Calculations with r2SCAN in the unnamed code gave the Fermi velocity, elastic constant C44 and longitudinal speed of sound shown here. The set covers 16 crystals of the NiAs type.

```
crystal,mean Fermi velocity (×10⁵ m/s),C44 (GPa),longitudinal speed of sound (km/s)
ZrN,6.3,113,7.99
NbC,4.5,75,7.92
MoN,7.2,94,7.70
ScS,3.9,88,7.40
AlRu,6.6,125,6.79
ScSe,4.1,76,5.61
NbAs,2.6,97,5.52
AlAg,8.6,34,4.64
SiSn,10.9,30,4.36
AuSi,9.0,9,3.73
IrPb,6.8,83,3.67
PdPb,8.2,40,3.24
PtPb,8.3,37,3.21
AuSn,11.9,25,3.20
InSn,10.6,13,2.99
AuPb,12.2,23,2.62
```

The longitudinal speed of sound spans from 2.62 km/s for AuPb to 7.99 km/s for ZrN. A higher longitudinal speed of sound usually goes with a lower Fermi velocity in this table.

ZrN goes against this. Its longitudinal speed of sound is higher than that of NbAs (7.99 km/s against 5.52 km/s). Yet its Fermi velocity is higher (6.3 ×10⁵ m/s against 2.6 ×10⁵ m/s). Split the table by whether the crystals contain lead. The 4 that do have a mean longitudinal speed of sound of 3.19 km/s. The others have 5.65 km/s.